Crystals that contain zirconium: formation energy, bulk modulus and density

For 6 crystals that contain zirconium, the table gives formation energy, bulk modulus and density. The values come from PBEsol calculations run in VASP 6.6.1. The column of mean atomic mass is taken from the formulas alone.

| crystal | structure | formation energy (eV/atom) | bulk modulus (GPa) | density (g/cm³) | mean atomic mass (u) |
|---|---|---|---|---|---|
| ZrTi3O8 | C222 | -3.23 | 189.7 | 4.2 | 30.2 |
| Zr3SnO8 | R-3 | -2.98 | 233.8 | 6.3 | 43.4 |
| ZrTiCo2Sb2 | P-4m2 | -0.75 | 152.1 | 8.0 | 83.4 |
| ZrRh | CsCl type | -0.75 | 182.0 | 9.4 | 97.1 |
| ZrNb3C4 | Pm-3m | -0.71 | 299.3 | 7.6 | 52.2 |
| ZrFe2Sn | Heusler | -0.32 | 189.7 | 9.1 | 80.4 |

The density is highest for ZrRh and lowest for ZrTi3O8, at 9.4 g/cm³ and 4.2 g/cm³ respectively. As a rule, the entries with a higher mean atomic mass are also those with a higher density. Compare ZrTiCo2Sb2 with ZrFe2Sn. ZrTiCo2Sb2 has the higher mean atomic mass, 83.4 u against 80.4 u, and still its density of 8.0 g/cm³ is lower than the 9.1 g/cm³ of ZrFe2Sn. Volume per atom explains the result. For ZrTiCo2Sb2 it is 17.35 Å³, for ZrFe2Sn only 14.59 Å³, and the difference is large enough that ZrTiCo2Sb2 is less dense despite its heavier atoms.